### Results for crystals of space group I4/mmm: basal-plane product of resistivity and mean free path and formation energy

We computed the basal-plane product of resistivity and mean free path and formation energy of 15 crystals of space group I4/mmm at the PBEsol level in VASP, and the table gathers the values. The mean atomic mass is not produced by the calculations but is fixed by the formula.

| crystal | basal-plane product of resistivity and mean free path (×10⁻¹⁶ Ω m²) | formation energy (eV/atom) | mean atomic mass (u) |
|---|---|---|---|
| LaRh2Ge2 | 21.154 | -0.93 | 98.0 |
| KNi2Se2 | 10.219 | -0.54 | 62.9 |
| BaAg2As2 | 33.675 | -0.50 | 100.6 |
| RbSe2 | 35.809 | -0.48 | 81.1 |
| CaAg2Ge2 | 17.802 | -0.35 | 80.2 |
| Pt3Mo | 7.431 | -0.30 | 170.3 |
| BaSi4 | 9.008 | -0.20 | 49.9 |
| Cu2Pt | 7.299 | -0.11 | 107.4 |
| NbAu2 | 12.691 | -0.08 | 162.3 |
| Ti3Cu2 | 7.311 | -0.08 | 54.1 |
| WMo2 | 6.802 | -0.01 | 125.2 |
| Ti2W3 | 5.976 | -0.01 | 129.5 |
| NiRh2 | 3.796 | 0.05 | 88.2 |
| Ti2Ta3 | 4.215 | 0.09 | 127.7 |
| TaGe3 | 8.442 | 0.18 | 99.7 |

Broadly, where the formation energy is higher, the basal-plane product of resistivity and mean free path is smaller. One exception is given by NbAu2 and Pt3Mo: the formation energy is higher for NbAu2 (-0.08 eV/atom) than for Pt3Mo (-0.30 eV/atom), while the basal-plane product of resistivity and mean free path is larger for NbAu2 (12.691 ×10⁻¹⁶ Ω m²) than for Pt3Mo (7.431 ×10⁻¹⁶ Ω m²). A second exception is TaGe3, which has a higher formation energy than WMo2 (0.18 eV/atom against -0.01 eV/atom), yet its basal-plane product of resistivity and mean free path is larger than that of WMo2 (8.442 ×10⁻¹⁶ Ω m² against 6.802 ×10⁻¹⁶ Ω m²). The basal-plane product of resistivity and mean free path is largest for RbSe2 (35.809 ×10⁻¹⁶ Ω m²) and smallest for NiRh2 (3.796 ×10⁻¹⁶ Ω m²).